The table lists Debye temperature and shear modulus for 18 crystals of three elements. All values were calculated with SG4 in VASP 6.6.1.

```
crystal           structure  elastic Debye temperature (K)  shear modulus (GPa)
MgBe7C4               P-43m                         1288.1               147.61
SrGeO3     cubic perovskite                          665.3               126.97
CaGeO3     cubic perovskite                          747.1               125.30
Al2RhRu              P4/mmm                          543.7               122.46
Al2CoRu              P4/mmm                          583.1               119.65
BaGeO3     cubic perovskite                          582.1               117.48
BaZrO3     cubic perovskite                          533.4                97.85
Sc2GaAg              P4/mmm                          324.8                39.64
Sc2AlGa              P4/mmm                          384.7                39.24
SnPb3Te4              Pm-3m                          194.1                28.06
Ga2In5As7               R3m                          247.7                27.32
Ga3InSb4              P-43m                          224.4                24.79
Ga2In5Sb7               R3m                          198.1                20.58
Ga2TeS2              I4_1md                          238.2                19.77
Ga2TeSe2             I4_1md                          193.7                16.13
AlAgTe2               P-4m2                          180.8                15.19
Hg2SeS                P-4m2                          149.3                13.95
Hg3PbTe4              P-43m                           78.2                 4.36
```

The Debye temperature ranges from 78.2 K for Hg3PbTe4 to 1288.1 K for MgBe7C4. A higher Debye temperature mostly goes with a higher shear modulus. This is a tendency, not a strict rule. Compare Ga2TeS2 with SnPb3Te4. The Debye temperature of Ga2TeS2 is higher: 238.2 K against 194.1 K. The shear modulus of Ga2TeS2 is lower: 19.77 GPa against 28.06 GPa.